Crystals of space group Pm: calculated transverse speed of sound and shear modulus

Using UPET with PET-OMAD-S, we computed the transverse speed of sound and shear modulus of 13 crystals of space group Pm, and the table reports the results. The mean atomic mass is given for reference and follows from the formula, not from the calculations.

```
crystal      transverse speed of sound (km/s)  shear modulus (GPa)  mean atomic mass (u)
PdPtGe                                    1.6                   35                 124.7
Mg3CdHgSe4S                               1.7                   13                  73.4
MgZn2CdTe4                                1.8                   16                  97.2
Li2YSbTe3Se                               1.9                   19                  85.8
Cu4Bi3SbS8                                2.0                   24                  78.7
MgZn8CdSe10                               2.2                   24                  72.5
In8As7P                                   2.2                   26                  92.1
Ti2PtMoSi4                                2.8                   55                  62.4
ZrHfSiGe                                  2.9                   72                  92.6
Si2Ge3SnN8                                4.0                   76                  36.1
HfTi2VSi8                                 4.2                   93                  45.8
Si5PbN8                                   4.4                   93                  32.8
Si7C                                      4.8                   59                  26.1
```

A higher transverse speed of sound is mostly accompanied by a higher shear modulus in this set, though not in every case. An example that departs from the trend is Li2YSbTe3Se. Its transverse speed of sound of 1.9 km/s lies above the 1.6 km/s of PdPtGe, yet its shear modulus is lower: 19 GPa against 35 GPa. A further exception is found for Si7C and Si2Ge3SnN8: Si7C has the higher transverse speed of sound (4.8 km/s against 4.0 km/s), yet its shear modulus of 59 GPa is lower than the value of 76 GPa for Si2Ge3SnN8. The 6 crystals that contain silicon have a mean shear modulus of 75 GPa, the others one of 22 GPa. The calculations say nothing about whether all of these crystals can be made, and several of them exist so far only on paper.